Mean nearest-neighbour distance, band gap and formation energy across crystals that contain selenium

I ran PBE calculations in VASP 6.6.1 for 11 crystals that contain selenium. The table gives their mean nearest-neighbour distance, band gap and formation energy. Measured band gaps are usually larger than those calculated with PBE.

```
crystal      structure  mean nearest-neighbour distance (Å)  band gap (eV)  formation energy (eV/atom)
Sc2PbB2Se7         R32                                2.179          1.882                       -0.63
K8SeO3           Pm-3m                                2.930          1.401                       -0.98
Zn7HgSe4S4          Pm                                2.407          1.011                       -0.66
ZnCdTeSe    I2_12_12_1                                2.605          0.683                       -0.54
WSe3            P4/ncc                                2.366          0.604                       -0.10
Cd4Se3S          P-43m                                2.624          0.594                       -0.62
GaTlTeSe          Amm2                                2.734          0.531                       -0.46
MgZnTeSe          P3m1                                2.610          0.472                       -0.74
CdW6SiSe6          P-6                                2.686          0.000                       -0.02
MgCu3SeS3           Pm                                2.298          0.000                       -0.41
CsTiSeO           Pmm2                                2.348          0.000                       -1.53
```

For mean nearest-neighbour distance, K8SeO3 is at the top with 2.930 Å. Sc2PbB2Se7 is at the bottom with 2.179 Å. Mean nearest-neighbour distance and formation energy don't seem to be related here in any clear way. WSe3 and CsTiSeO have nearly the same mean nearest-neighbour distance, 2.366 Å and 2.348 Å. Their formation energy differs clearly, -0.10 eV/atom against -1.53 eV/atom.